**Computed densities of crystals of space group C2/m**

Using PET-OMat-S in UPET 0.3.1, we calculated the densities of 13 crystals of space group C2/m, which the table below summarizes. Unlike the other columns, the mean atomic mass is derived from the formula rather than calculated.

```
crystal     density (g/cm³)  mean atomic mass (u)
Ta2Nb3C5             10.246                  70.1
Li4BrCl3              2.467                  26.8
V3CN2                 6.023                  32.1
Hf3TiNb2N6           10.567                  71.1
ZnNi3Pt2             13.512                 105.3
CrCo2Pd3O6            7.415                  48.8
NaZr2CoF11            3.553                  31.6
Li3Al2GaO6            3.883                  20.0
VMo3N2                8.547                  61.1
Zr2Hf3               10.462                 143.6
TaAsP                 9.123                  95.6
MnSnSb2O8             5.070                  45.4
CoAgAu2              14.165                 140.2
```

A higher density is, in most cases, accompanied by a higher mean atomic mass. Compared with Zr2Hf3, ZnNi3Pt2 has a higher density (13.512 g/cm³ against 10.462 g/cm³) but a lower mean atomic mass (105.3 u against 143.6 u), contrary to the trend.

Despite its heavier atoms, Zr2Hf3 has the lower density. Its volume per atom is 22.8 Å³, compared with 12.9 Å³ for ZnNi3Pt2. Although their density is almost equal, at 10.567 g/cm³ for Hf3TiNb2N6 and 10.462 g/cm³ for Zr2Hf3, the two differ clearly in mean atomic mass: 71.1 u against 143.6 u. The highest density in the set belongs to CoAgAu2, at 14.165 g/cm³, while Li4BrCl3 has the lowest density, at 2.467 g/cm³.

These calculations do not establish that every listed crystal can be made. Some are known only on paper.